**Crystals of space group P-42m: lattice parameter a and longitudinal speed of sound**

I ran MACE-MPA-0 calculations in MACE for 17 crystals of space group P-42m, and the table collects their lattice parameter a and longitudinal speed of sound.

```
crystal      a (Å)  longitudinal speed of sound (km/s)
Si6GeSn     5.6381                                 6.3
CaBe6CdS8   5.2156                                 6.1
AlGaIn2N4   4.7042                                 6.0
AlGaIn2P4   5.7264                                 5.8
ZrHf2NbO8   5.1153                                 5.8
Ca2ZnCdO4   5.1758                                 5.1
Si6SnPb     5.7238                                 4.9
CaZnCd2O4   5.0077                                 4.8
Zn4TeSeS2   5.6982                                 4.4
AlGaIn2As4  5.9512                                 4.4
Zn4TeSeO2   5.2360                                 4.3
Zn2CdHgS4   5.6546                                 4.2
Zn4TeSe2O   5.5408                                 4.0
AlGaIn2Sb4  6.3945                                 3.8
ZnCdHg2S4   5.8443                                 3.6
Ga2FeTe4    6.0377                                 3.3
CaCdHg6S8   6.0419                                 3.2
```

On the whole, longitudinal speed of sound falls as lattice parameter a rises in this table, with some exceptions. One exception is Si6GeSn: its lattice parameter a is larger than that of CaZnCd2O4 (5.6381 Å against 5.0077 Å), yet its longitudinal speed of sound is higher (6.3 km/s against 4.8 km/s). Mean longitudinal speed of sound: 3.7 km/s for the 3 crystals that contain mercury, 4.9 km/s for all others.